### Point defects in crystals that contain germanium: distance to the site's neighbours, density of states near the Fermi level, substitution energy and change in volume per atom

This table summarises the distance to the site's neighbours, density of states near the Fermi level, substitution energy and change in volume per atom of 9 point defects in crystals that contain germanium. The values are not measured but were calculated with PBEsol in the unnamed code.

| crystal | crystal structure | defect | mean distance to neighbours (Å) | DOS within 0.4 eV of the Fermi level (states/eV per atom) | substitution energy (eV) | change in volume (%) |
|---|---|---|---|---|---|---|
| Pd2Pt2SiGe | Cm | Sb-doped, cell of 36 atoms | 2.64 | 0.3 | 1.676 | 2.15 |
| Fe6Ge2B | P-62m | Sb-doped, cell of 27 atoms | 2.54 | 0.7 | 1.383 | 2.51 |
| NiPdSiGe | Pmc2_1 | Cu-doped, cell of 32 atoms | 2.45 | 0.3 | 1.102 | 0.67 |
| Hf2Ge | I4/mcm | Sb-doped, cell of 24 atoms | 2.84 | 0.4 | 0.863 | 1.74 |
| Hf2V2SiGe | P4mm | Zr-doped, cell of 24 atoms | 2.67 | 0.5 | 0.463 | 2.52 |
| Pt2SiGe | Pmc2_1 | Fe-doped, cell of 32 atoms | 2.61 | 0.3 | 0.308 | -1.66 |
| Ni2Pd2SiGe3 | Pm | Al-doped, cell of 32 atoms | 2.57 | 0.3 | -0.253 | 0.26 |
| Ge9Sn | R3m | Ga-doped, cell of 40 atoms | 2.43 | 0.1 | -0.350 | -1.47 |
| PtGe | Pnma | Ga-doped, cell of 32 atoms | 2.59 | 0.3 | -0.574 | -0.33 |

The substitution energy ranges from -0.574 eV for Ga-doped PtGe to 1.676 eV for Sb-doped Pd2Pt2SiGe. The table shows a broad tendency for the substitution energy to follow the change in volume per atom: where the change in volume per atom is larger, the substitution energy is usually higher too.

Zr-doped Hf2V2SiGe departs from this trend. Its change in volume per atom is larger than that of Sb-doped Pd2Pt2SiGe (2.52 % against 2.15 %), yet its substitution energy is lower (0.463 eV against 1.676 eV). A similar change in volume per atom does not guarantee a similar substitution energy: Sb-doped Fe6Ge2B and Zr-doped Hf2V2SiGe, at 2.51 % and 2.52 %, have a substitution energy of 1.383 eV and 0.463 eV respectively. These defects are neutral. In each case the energy is for atoms exchanged with the pure elements.